Calculated bulk modulus, density, elastic constant C11 and Poisson's ratio for 9 crystals of space group P3m1 that contain carbon are given in the table. The calculations used LDA as implemented in CP2K.

| crystal | bulk modulus (GPa) | density (g/cm³) | C11 (GPa) | Poisson's ratio |
|---|---|---|---|---|
| SiGePbC | 91.8 | 7.13 | 185 | 0.232 |
| GeSn2C | 80.5 | 6.44 | 129 | 0.277 |
| GeC | 197.8 | 6.15 | 448 | 0.166 |
| Ge3C | 104.9 | 5.88 | 169 | 0.254 |
| SiSnC2 | 178.8 | 5.62 | 371 | 0.199 |
| B2TeC | 81.3 | 5.50 | 309 | 0.259 |
| Si3Sn2C | 85.6 | 4.62 | 146 | 0.262 |
| Si3C | 117.2 | 2.82 | 157 | 0.269 |
| Si5C | 108.7 | 2.61 | 175 | 0.254 |

- The elastic constant C11 and the Poisson's ratio broadly move in opposite directions. Crystals with a higher elastic constant C11 mostly have a lower Poisson's ratio.
- An exception is B2TeC: its elastic constant C11 (309 GPa) is higher than that of Ge3C (169 GPa), yet its Poisson's ratio (0.259) is higher than that of Ge3C (0.254).
- Of the crystals listed, GeSn2C has the highest Poisson's ratio, at 0.277, while GeC has the lowest, at 0.166.